### Density, volume per atom and formation energy of crystals of four elements

We ran PET-OMAD-S calculations in UPET 0.3.1 for 19 crystals of four elements. The table shows the resulting density, volume per atom and formation energy. Mean atomic masses come from the formulas, not from the calculations.

| crystal | mean atomic mass (u) | density (g/cm³) | volume per atom (Å³) | formation energy (eV/atom) |
|---|---|---|---|---|
| AlGa2BN4 (Cm) | 29.16 | 4.996 | 9.69 | −0.79 |
| Al2B2PN3 (Amm2) | 18.57 | 3.115 | 9.90 | −0.52 |
| Sc4Al3InN8 (P2/m) | 30.48 | 4.882 | 10.37 | −1.40 |
| ScAlInN3 (C2/m) | 38.13 | 5.897 | 10.74 | −0.99 |
| Ta2ZnCd3N6 (C2/m) | 70.71 | 9.753 | 12.04 | −0.28 |
| B3SbAs2N2 (P3m1) | 41.51 | 5.398 | 12.77 | 0.21 |
| WMoSi3Ge (Amm2) | 72.78 | 8.823 | 13.70 | −0.41 |
| ZrSi6Ge3C4 (R3m) | 37.55 | 4.379 | 14.24 | 0.06 |
| GaInSb2N4 (R3m) | 60.51 | 6.559 | 15.32 | 0.40 |
| AlAg2Pt2As (P4mm) | 117.97 | 11.651 | 16.81 | −0.23 |
| Zr5HfAl2N2 (Amm2) | 71.66 | 7.016 | 16.96 | −1.08 |
| AlGa6As5P2 (Cm) | 62.99 | 4.764 | 21.95 | −0.35 |
| Zn3CdSe2S2 (P3m1) | 66.33 | 4.988 | 22.08 | −0.67 |
| Lu3ScAu4Sn4 (P-43m) | 152.72 | 10.904 | 23.26 | −0.81 |
| Al3InAs3P (Pm) | 56.44 | 4.001 | 23.42 | −0.38 |
| GaIn2AsP2 (Cm) | 72.71 | 4.939 | 24.44 | −0.24 |
| In5SbAsP3 (R3m) | 86.37 | 5.190 | 27.63 | −0.15 |
| Al2Ga5In3Sb10 (Pm) | 98.23 | 5.371 | 30.37 | −0.10 |
| ZnCd4HgTe6 (Pm) | 123.43 | 6.174 | 33.20 | −0.33 |

The mean atomic mass and the volume per atom mostly go together: a higher mean atomic mass usually means a larger volume per atom. WMoSi3Ge and Al3InAs3P break the trend. With 72.78 u, the mean atomic mass of WMoSi3Ge is higher than the 56.44 u of Al3InAs3P. The volume per atom of WMoSi3Ge is smaller, though: 13.70 Å³ against 23.42 Å³. The same holds for AlAg2Pt2As and GaIn2AsP2. AlAg2Pt2As has a higher mean atomic mass than GaIn2AsP2 (117.97 u and 72.71 u). Its volume per atom, however, is smaller (16.81 Å³ and 24.44 Å³). Of the crystals, 8 contain nitrogen. Their mean volume per atom is 12.22 Å³, against 22.83 Å³ for the others. Of all crystals here, ZnCd4HgTe6 has the largest volume per atom (33.20 Å³) and AlGa2BN4 the smallest volume per atom (9.69 Å³).